**Comparing change in volume per atom and substitution energy among aluminium-doped crystals**

The table summarizes SevenNet-0 results from SevenNet for the change in volume per atom and substitution energy of 10 aluminium-doped crystals.

```
crystal,crystal structure,defect,change in volume (%),substitution energy (eV)
HfB2,P6/mmm,"Al-doped, cell of 54 atoms",2.08,3.29
SiO2,C2/c,"Al-doped, cell of 24 atoms",4.17,2.05
CoNi3Si4,Pm,"Al-doped, +2% biaxial strain in the (100) plane, cell of 32 atoms",1.33,1.12
SiC,wurtzite,"Al-doped, cell of 36 atoms",0.91,0.73
Si5Ge4C,R3m,"Al-doped, cell of 30 atoms",0.75,0.11
Ge5Sn3,R3,"Al-doped, cell of 32 atoms",-0.36,-0.03
HgCdTe2,R3m,"Al-doped, cell of 28 atoms",-1.11,-0.64
Ni2Ge,P6_3/mmc,"Al-doped, cell of 36 atoms",-0.31,-0.83
SrPt3P,P4/nmm,"Al-doped, cell of 30 atoms",0.32,-0.88
NiRu,R-3m,"Al-doped, cell of 32 atoms",0.50,-1.51
```

Of all entries, Al-doped HfB2 shows the highest substitution energy, 3.29 eV, and Al-doped NiRu the lowest, -1.51 eV. Looking down the table, the crystals with a higher substitution energy mostly show a larger change in volume per atom as well. Not every crystal follows this pattern. Compare Al-doped Ge5Sn3 and Al-doped NiRu, whose substitution energy values are -0.03 eV and -1.51 eV, respectively. Although the substitution energy of Al-doped Ge5Sn3 is higher, its change in volume per atom (-0.36 %) is smaller than that of Al-doped NiRu (0.50 %).